A table of crystals that contain germanium: mean nearest-neighbour distance and elastic constant C12

The table below lists the mean nearest-neighbour distance and elastic constant C12 of 9 crystals that contain germanium, all calculated with SevenNet-l3i5 in SevenNet.

\begin{tabular}{lrrr}
\hline
crystal & structure & mean nearest-neighbour distance (Å) & C12 (GPa) \\
\hline
V2Mn2SiGe & P4mm & 2.41 & 115.79 \\
CaTi2GeO6 & Fm-3m & 2.10 & 112.68 \\
CoGe & CsCl type & 2.52 & 184.54 \\
Sc4AlGeC2 & P-6m2 & 2.47 & 60.91 \\
HfGeS4 & I4\_1/a & 2.36 & 72.31 \\
SiGe2Sn & P-4m2 & 2.49 & 46.96 \\
Mn2Ni4HgGe & R-3m & 2.48 & 110.01 \\
HfGeO3 & cubic perovskite & 2.21 & 87.64 \\
SiGe & NiAs type & 2.64 & 64.90 \\
\hline
\end{tabular}

The mean nearest-neighbour distance spans the range from 2.10 Å for CaTi2GeO6 to 2.64 Å for SiGe. There is no obvious pattern linking the mean nearest-neighbour distance to the elastic constant C12 in this set. Although SiGe2Sn and Mn2Ni4HgGe barely differ in mean nearest-neighbour distance (2.49 Å and 2.48 Å), their elastic constant C12 is clearly different (46.96 GPa and 110.01 GPa).